## Point defects in crystals that contain molybdenum: density of states near the Fermi level and maximum shift of a host atom

Below you will find 10 point defects in crystals that contain molybdenum. Their density of states near the Fermi level and maximum shift of a host atom were computed with PBE in GPAW.

| crystal | crystal structure | defect | DOS within 0.4 eV of the Fermi level (states/eV per atom) | max. shift of a host atom (Å) |
|---|---|---|---|---|
| MoB4 | Immm | F interstitial, cell of 26 atoms | 0.16 | 0.802 |
| W2MoSi6 | Fmmm | C interstitial, cell of 28 atoms | 0.18 | 0.238 |
| MoSi3C4 | P3m1 | Si vacancy (site 1 of 3), cell of 31 atoms | 0.30 | 0.269 |
| W2MoSi5Ge | Cm | Si vacancy (next to 1 Ge, 1 Mo, 4 Si and 4 W), cell of 26 atoms | 0.36 | 0.136 |
| WMoSi3Ge | P2_1/m | Si vacancy (next to 2 Ge, 2 Mo, 3 Si and 3 W), cell of 23 atoms | 0.38 | 0.147 |
| MoGe2 | Pnma | Ge vacancy (10-fold site), cell of 23 atoms | 0.46 | 0.095 |
| NbAlMoC | P-6m2 | C interstitial, cell of 33 atoms | 0.47 | 0.191 |
| Li4Fe3MoP4 | Amm2 | Li vacancy (next to 4 Fe and 5 P), cell of 23 atoms | 0.54 | 0.053 |
| NbW2Mo2 | I4mm | Nb vacancy, cell of 24 atoms | 0.63 | 0.021 |
| ReMo | R-3m | Re-on-Mo antisite, cell of 32 atoms | 0.96 | 0.023 |

On the whole, a higher density of states near the Fermi level goes with a smaller maximum shift of a host atom in this table. Expect some exceptions. The tendency does not hold for the C interstitial in NbAlMoC and the Si vacancy in W2MoSi5Ge. The density of states near the Fermi level of the C interstitial in NbAlMoC is 0.47 states/eV per atom and that of the Si vacancy in W2MoSi5Ge is 0.36 states/eV per atom, but the maximum shift of a host atom of the C interstitial in NbAlMoC (0.191 Å) is larger than that of the Si vacancy in W2MoSi5Ge (0.136 Å). Among these crystals, the F interstitial in MoB4 has the largest maximum shift of a host atom (0.802 Å) and the Nb vacancy in NbW2Mo2 the smallest (0.021 Å).